We calculated the mean nearest-neighbour distance, lattice parameter b and lattice parameter c of 11 crystals of space group P2_12_12 with r2SCAN, using VASP 6.6.1. The table shows the results.

```
crystal  mean nearest-neighbour distance (Å)  b (Å)  c (Å)
SnSiO4                                 1.822  4.913  5.424
HfVO4                                  1.923  5.063  5.572
ZrSiO4                                 1.810  4.955  5.409
ZrNbO4                                 2.004  5.284  5.735
NbAlO4                                 1.918  4.947  5.485
ZrTiO4                                 1.963  5.106  5.651
HfNbO4                                 1.995  5.252  5.711
CaBrCl                                 2.781  6.712  8.519
ZrHfO4                                 2.039  5.223  5.728
HfTiO4                                 1.956  5.081  5.624
HfSnO4                                 2.030  5.199  5.724
```

The mean nearest-neighbour distance ranges from 1.810 Å for ZrSiO4 to 2.781 Å for CaBrCl. Crystals with a larger mean nearest-neighbour distance mostly have a larger lattice parameter c as well. ZrHfO4 and ZrNbO4 break the pattern. The mean nearest-neighbour distance is 2.039 Å for ZrHfO4 and 2.004 Å for ZrNbO4, yet the lattice parameter c of ZrHfO4, 5.728 Å, is smaller than the 5.735 Å of ZrNbO4.